# Films with (11-20) faces: calculated ionisation energy, band gap and electron affinity

The table lists the ionisation energy, band gap and electron affinity of 7 films with (11-20) faces, as calculated with LAK in VASP 6.6.1. Before these calculations, the structures were relaxed with HSE06.

\begin{tabular}{lrrrrr}
\hline
crystal & crystal structure & film & ionisation energy (eV) & band gap (eV) & electron affinity (eV) \\
\hline
AlCdAsSe(11-20) & R3m & 6.2 Å & 5.61 & 1.46 & 4.15 \\
MgZn2P2(11-20) & P-3m1 & 9.8 Å & 4.89 & 1.14 & 3.75 \\
GaSiO3(11-20) & P-31m & 9.4 Å & 7.69 & 4.05 & 3.64 \\
ZnAlAsSe(11-20) & R3m & 8.0 Å & 5.92 & 2.46 & 3.46 \\
AlBN2(11-20) & R3m & 4.3 Å & 5.00 & 1.70 & 3.30 \\
ZnAlSbTe(11-20) & R3m & 4.3 Å & 5.41 & 2.13 & 3.28 \\
Hf2CN4(11-20) & P-3m1 & 8.8 Å & 5.23 & 2.26 & 2.97 \\
\hline
\end{tabular}

Crystals with a larger band gap tend to have a higher ionisation energy as well. One exception concerns Hf2CN4(11-20) and AlCdAsSe(11-20). The band gap is larger for Hf2CN4(11-20) (2.26 eV) than for AlCdAsSe(11-20) (1.46 eV), while the ionisation energy of Hf2CN4(11-20), at 5.23 eV, is lower than that of AlCdAsSe(11-20), at 5.61 eV.